**Table of mean nearest-neighbour distance, density of states near the Fermi level and density for crystals that contain copper**

This page collects 8 crystals that contain copper together with their mean nearest-neighbour distance, density of states near the Fermi level and density, which we calculated with r2SCAN using VASP.

```
crystal,structure,mean nearest-neighbour distance (Å),DOS within 0.2 eV of the Fermi level (states/eV per atom),density (g/cm³)
NiCuPdSn,Pmmm,2.6679,0.41,10.1
SrCu5,P6/mmm,2.5840,0.46,7.1
Cu3Pt,Fm-3m,2.5391,0.30,12.7
MgAl2Cu,Cmcm,2.5191,0.27,3.6
Co2Cu2Ag,R-3m,2.5044,0.51,9.4
LaCuPO,R-3m,2.3352,0.46,5.9
Cu2NF,P-4m2,1.9383,0.32,5.7
InCu2BO4,I-4,1.7120,0.46,6.1
```

The highest density of states near the Fermi level in the table belongs to Co2Cu2Ag (0.51 states/eV per atom), and the lowest to MgAl2Cu (0.27 states/eV per atom). We could not find any clear connection between the density of states near the Fermi level and the density in these crystals.